## Computed values for crystals of two elements: elastic constant C44 and elastic constant C11

For 11 crystals of two elements we have calculated the elastic constant C44 and elastic constant C11 with PET-OMat-S, using UPET 0.3.1, and the results are collected in the following table. One column stands apart: the mean atomic mass is fixed by the formula and is not a result of the calculations.

\begin{tabular}{lrrrr}
\hline
crystal & structure & C44 (GPa) & C11 (GPa) & mean atomic mass (u) \\
\hline
La3Ni2 & R-3 & 7 & 53 & 106.8 \\
AuBi & NiAs type & 15 & 76 & 203.0 \\
HfZn2 & cubic Laves & 69 & 190 & 103.1 \\
Cu4Pd & I4/m & 72 & 201 & 72.1 \\
VAu3 & Cu3Au type & 17 & 130 & 160.5 \\
CoCu2 & I4/mmm & 88 & 276 & 62.0 \\
LiBi & P4/mmm & 5 & 70 & 108.0 \\
BN & wurtzite & 321 & 910 & 12.4 \\
CoPb2 & I4/mcm & 18 & 82 & 157.8 \\
AlPt4 & I4/m & 56 & 266 & 161.5 \\
TiPd3 & Cu3Au type & 107 & 250 & 91.8 \\
\hline
\end{tabular}

Of all the crystals in the table, BN has the highest elastic constant C11, 910 GPa, and La3Ni2 the lowest, 53 GPa. As a broad tendency, the crystals with the higher elastic constant C11 are also those with the higher elastic constant C44, but the tendency admits exceptions. One departure from the rule is found in AlPt4, whose elastic constant C11 of 266 GPa is higher than the 201 GPa of Cu4Pd, while its elastic constant C44 of 56 GPa is lower than the 72 GPa of Cu4Pd.